Calculated mean nearest-neighbour distance, band gap, layer spacing and energy above the bulk for sheets that contain sulfur

The table gives mean nearest-neighbour distance, band gap, layer spacing and energy above the bulk for 7 sheets that contain sulfur, calculated with rev-vdW-DF2 in CP2K 2026.2.

```
crystal        form  mean nearest-neighbour distance (Å)  band gap (eV)  layer spacing (Å)  energy above the bulk (J/m²)
HfSnSe2S2  2 layers                                 2.60           0.00               6.07                         0.337
TiSnS4     2 layers                                 2.47           0.00               5.70                         0.417
SnTeS      3 layers                                 2.79           0.00               6.19                         0.389
ReW2MoS8   2 layers                                 2.41           0.00               6.12                         0.522
TaNbSe2S2  2 layers                                 2.51           0.00               6.30                         0.413
ZrSeS      2 layers                                 2.61           0.60               6.14                         0.352
GeS        3 layers                                 2.47           1.41               5.31                         0.594
```

Broadly, mean nearest-neighbour distance falls as energy above the bulk rises. An exception is SnTeS. Its energy above the bulk, 0.389 J/m², is higher than that of HfSnSe2S2, 0.337 J/m², but its mean nearest-neighbour distance, 2.79 Å, is larger than the 2.60 Å of HfSnSe2S2.